### Change in volume per atom, gap between filled and empty levels and distance to the site's neighbours of point defects in crystals that contain barium

The table below gives the change in volume per atom, gap between filled and empty levels and distance to the site's neighbours of 8 point defects in crystals that contain barium. All values come from PBEsol calculations carried out in the unnamed plane-wave code.

```
crystal,crystal structure,defect,change in volume (%),gap between filled and empty levels (eV),mean distance to neighbours (Å)
BaSrZrTiO6,P4_2/m,"V-doped, cell of 40 atoms",-1.7,0.1,1.9589
BaYAgTe3,Cmcm,"Bi-doped, cell of 36 atoms",-0.2,0.0,3.0324
BaZrO3,cubic perovskite,"H-doped, cell of 40 atoms",0.0,0.0,2.1662
BaCaW2O8,I-4,"Sr-doped, cell of 48 atoms",1.3,4.3,2.6127
BaTiO3,Amm2,12.5% Zr,2.0,2.3,2.0827
BaO,NiAs type,"As-doped, cell of 48 atoms",3.3,0.3,3.0345
Ba2SnO4,I4/mmm,"P-doped, cell of 35 atoms",5.0,0.2,2.3940
Ba2TiSnO6,Amm2,"As-doped, cell of 30 atoms",5.6,0.0,2.4236
```

In this table the change in volume per atom and the gap between filled and empty levels show no clear relation.